### Point defects in crystals that contain titanium: calculated distance to the site's neighbours and change in volume per atom

Here we compare 18 point defects in crystals that contain titanium in terms of their distance to the site's neighbours and change in volume per atom. The values were computed with PBE, using VASP.

| crystal | crystal structure | defect | mean distance to neighbours (Å) | change in volume (%) |
|---|---|---|---|---|
| HfTiCN | P4/mmm | Nb-doped, cell of 32 atoms | 2.257 | 0.51 |
| HfTiPb2O6 | Pmm2 | 8.33% F | 2.098 | 0.07 |
| TiH2 | fluorite | V-doped, cell of 24 atoms | 1.853 | -1.79 |
| TiIrO4 | Cmmm | Fe-doped, cell of 24 atoms | 1.917 | -2.24 |
| TiAl4W | Amm2 | 25% Hf | 2.875 | 1.56 |
| TiSiN2O | Cm | 16.7% F | 1.939 | 0.06 |
| TiTa7C8 | Pmmm | 7.14% W | 2.225 | -0.44 |
| TiWBi2O8 | C2 | 12.5% N | 2.002 | 2.99 |
| Sr2TiNbO6 | P4/mmm | 16.7% As | 2.324 | 18.10 |
| Zr2HfTi2N5 | C2/m | 16.7% Ta | 2.207 | -0.92 |
| SrTiO3 | Cm | 25% V, +0.75% biaxial strain in the (11-20) plane | 1.963 | -0.68 |
| TiPtSi2 | Pmn2_1 | 12.5% Ta | 2.743 | 0.44 |
| MgTiN2 | Pnma | S-doped, cell of 32 atoms | 2.341 | 3.71 |
| ScTiN2 | Pmmn | In-doped, cell of 32 atoms | 2.260 | 2.30 |
| HfTiC | R3m | 25% P, +0.5% biaxial strain in the (0001) plane | 2.394 | 2.24 |
| Ba2TiSnO6 | Fm-3m | Ni-doped, cell of 40 atoms | 2.000 | -2.12 |
| Hf2TiCN2 | P-3m1 | Zr-doped, cell of 24 atoms | 2.254 | 1.99 |
| ZrHf2TiO8 | Pmm2 | 12.5% N | 2.115 | 1.41 |

As a rule, crystals with a larger distance to the site's neighbours also tend to have a larger change in volume per atom, though the tendency is not strict. A counterexample is provided by TiPtSi2 with 12.5% Ta and TiWBi2O8 with 12.5% N. With a distance to the site's neighbours of 2.743 Å, TiPtSi2 with 12.5% Ta lies above TiWBi2O8 with 12.5% N at 2.002 Å, but its change in volume per atom, at 0.44 %, is smaller than the 2.99 % found for TiWBi2O8 with 12.5% N. The change in volume per atom is largest for Sr2TiNbO6 with 16.7% As (18.10 %) and smallest for Fe-doped TiIrO4 (-2.24 %). It is instructive to look at Sr2TiNbO6 with 16.7% As and S-doped MgTiN2. Their distance to the site's neighbours hardly differs (2.324 Å, 2.341 Å), but the change in volume per atom of Sr2TiNbO6 with 16.7% As is 18.10 % and that of S-doped MgTiN2 is 3.71 %.